**Niobium-doped crystals: calculated substitution energy and density of states near the Fermi level**

In a series of unnamed-code calculations with PBEsol, the substitution energy and density of states near the Fermi level were determined for 8 niobium-doped crystals, and the table summarizes the outcome.

```
crystal,crystal structure,defect,substitution energy (eV),DOS within 0.4 eV of the Fermi level (states/eV per atom)
Ta2V3Mn,R-3m,"Nb-doped, cell of 24 atoms",0.8,0.63
ZrHf3Mo2N6,R3,"Nb-doped, cell of 48 atoms",0.4,0.39
ZrPd7As2,I4/mmm,"Nb-doped, cell of 50 atoms",1.9,0.46
Au5Sn,R32,"Nb-doped, cell of 24 atoms",0.2,0.38
TaPd3,I4/mmm,"Nb-doped, cell of 36 atoms",0.2,0.40
PtMo3,Pm-3n,"Nb-doped, cell of 32 atoms",-0.5,0.99
TaCo3,Cu3Au type,"Nb-doped, cell of 32 atoms",0.3,1.06
TiB,Pnma,"Nb-doped, cell of 32 atoms",0.0,0.51
```

No evident connection between the density of states near the Fermi level and the substitution energy can be read from the table. Within the table, Nb-doped TaCo3 has the highest density of states near the Fermi level, at 1.06 states/eV per atom, while Nb-doped Au5Sn has the lowest, at 0.38 states/eV per atom. All defects considered are neutral, with energies given for atoms exchanged with the pure elements.